We calculated the minimum direct gap and lattice parameter c of 7 crystals of space group R3c that contain oxygen. The method was r2SCAN+D3(BJ), and the program was the unnamed code. The results fill the table below. The mean atomic mass is not a calculated result. It follows directly from each formula.

| crystal | minimum direct gap (eV) | mean atomic mass (u) | c (Å) |
|---|---|---|---|
| ScAlO3 | 5.4 | 23.99 | 13.08 |
| CaTiO3 | 3.3 | 27.19 | 13.27 |
| SrTiO3 | 2.5 | 36.70 | 13.49 |
| CdTiO3 | 3.1 | 41.65 | 13.56 |
| MgTiO3 | 4.1 | 24.03 | 13.68 |
| LiTaO3 | 4.4 | 47.18 | 13.76 |
| InBiO3 | 3.7 | 74.36 | 14.49 |

InBiO3 has the largest lattice parameter c in the table, at 14.49 Å. ScAlO3 has the smallest, at 13.08 Å. In most cases, the crystal with the higher mean atomic mass also has the larger lattice parameter c. The tendency does not hold for SrTiO3 and MgTiO3. With 36.70 u against 24.03 u, SrTiO3 has the higher mean atomic mass, but with 13.49 Å against 13.68 Å, its lattice parameter c is smaller.